Crystals of the CdI2 type that contain sulfur: band gaps

We calculated the band gaps of 6 crystals of the CdI2 type that contain sulfur. The method was PBEsol. The calculations ran in Elk 10.4.9. These calculations start from structures relaxed with PBE+D3(BJ). The mean atomic mass is not a result of the calculations. It follows from the formula.

```
crystal  mean atomic mass (u)  band gap (eV)
SnS2                       61            1.1
HfS2                       81            0.7
ZrS2                       52            0.6
PtS2                       86            0.0
TaS2                       82            0.0
WS2                        83            0.0
```

Crystals with a larger band gap mostly have a lower mean atomic mass. Compare SnS2 with ZrS2. SnS2 has a band gap of 1.1 eV, ZrS2 one of 0.6 eV. Still, SnS2 has a higher mean atomic mass, with 61 u against 52 u.

The band gaps here come from PBEsol. Such band gaps are usually smaller than measured ones.